## Surface energy, work function and density of states near the Fermi level for a set of films with (010) faces that contain germanium: calculated values

Calculations with PBEsol in Quantum ESPRESSO 7.5 were carried out for 12 films with (010) faces that contain germanium. The table gives the resulting surface energy, work function and density of states near the Fermi level.

```
crystal          crystal structure    film  surface energy (J/m²)  work function (eV)  DOS within 0.2 eV of the Fermi level (states/eV per atom)
W2MoSi5Ge(010)                  Cm   6.8 Å                    2.4                4.39                                                        0.7
Mo2Si3Ge(010)                 Amm2   4.6 Å                    2.2                4.31                                                        0.7
Ti2SiGe(010)                  Cmmm   8.6 Å                    1.2                3.78                                                        0.7
Si4GeC(010)                   Imm2   7.2 Å                    1.2                4.86                                                        0.2
PtIrSiGe(010)               P2_1/m   7.2 Å                    1.9                4.84                                                        0.5
W2Si3Ge(010)                  Amm2   6.9 Å                    2.4                4.43                                                        0.7
W3Si5Ge(010)                  Fmm2   6.8 Å                    2.6                4.42                                                        0.7
WSiGe(010)                      Cm   9.2 Å                    2.2                4.47                                                        0.6
CoNiGe2(010)                Pmc2_1  17.6 Å                    2.1                4.49                                                        0.4
TaW2Si4Ge2(010)                 Cm   4.6 Å                    2.2                4.58                                                        0.6
Ba2SiGe(010)                  Amm2  10.0 Å                    0.8                2.74                                                        0.8
Pt2SiGe(010)                P2_1/m   5.5 Å                    1.5                4.83                                                        0.5
```

At the two ends of the range in surface energy are Ba2SiGe(010), with 0.8 J/m², and W3Si5Ge(010), with 2.6 J/m². No clear relation between the surface energy and the density of states near the Fermi level can be seen in this table.